**Results on surface energy and mean nearest-neighbour distance for films with (110) faces that contain nitrogen**

Listed here are 9 films with (110) faces that contain nitrogen with their surface energy and mean nearest-neighbour distance, each obtained from a PET-OMat-S calculation in UPET.

<table>
<tr><th>crystal</th><th>crystal structure</th><th>film</th><th>surface energy (J/m²)</th><th>mean nearest-neighbour distance (Å)</th></tr>
<tr><td>YScN2(110)</td><td>P4/mmm</td><td>11.8 Å</td><td>0.9</td><td>2.278</td></tr>
<tr><td>ZrHfCrN3(110)</td><td>I4mm</td><td>4.5 Å</td><td>1.0</td><td>2.116</td></tr>
<tr><td>ZrTiN2(110)</td><td>P4/mmm</td><td>6.7 Å</td><td>1.1</td><td>2.165</td></tr>
<tr><td>Zr2TiN3(110)</td><td>I4/mmm</td><td>4.5 Å</td><td>1.2</td><td>2.144</td></tr>
<tr><td>HfTiCN(110)</td><td>P4/mmm</td><td>6.8 Å</td><td>1.3</td><td>2.161</td></tr>
<tr><td>FeN(110)</td><td>zinc blende</td><td>9.0 Å</td><td>1.4</td><td>1.786</td></tr>
<tr><td>MoN(110)</td><td>I4/mmm</td><td>4.0 Å</td><td>1.5</td><td>1.959</td></tr>
<tr><td>AlN(110)</td><td>zinc blende</td><td>12.4 Å</td><td>2.3</td><td>1.869</td></tr>
<tr><td>V2N(110)</td><td>I4_1/amd</td><td>7.0 Å</td><td>2.7</td><td>1.912</td></tr>
</table>

- Looking across the table, surface energy tends to fall as mean nearest-neighbour distance rises, although the trend is not strict.
- The trend does not hold for HfTiCN(110) and ZrHfCrN3(110). Although HfTiCN(110) has the larger mean nearest-neighbour distance (2.161 Å against 2.116 Å), its surface energy is higher: 1.3 J/m² against 1.0 J/m².
- In the comparison of V2N(110) with FeN(110), we found a further exception. Here V2N(110) has the larger mean nearest-neighbour distance (1.912 Å versus 1.786 Å for FeN(110)), and still its surface energy is higher (2.7 J/m² versus 1.4 J/m²).
- The highest surface energy in the table belongs to V2N(110), at 2.7 J/m², and the lowest to YScN2(110), at 0.9 J/m².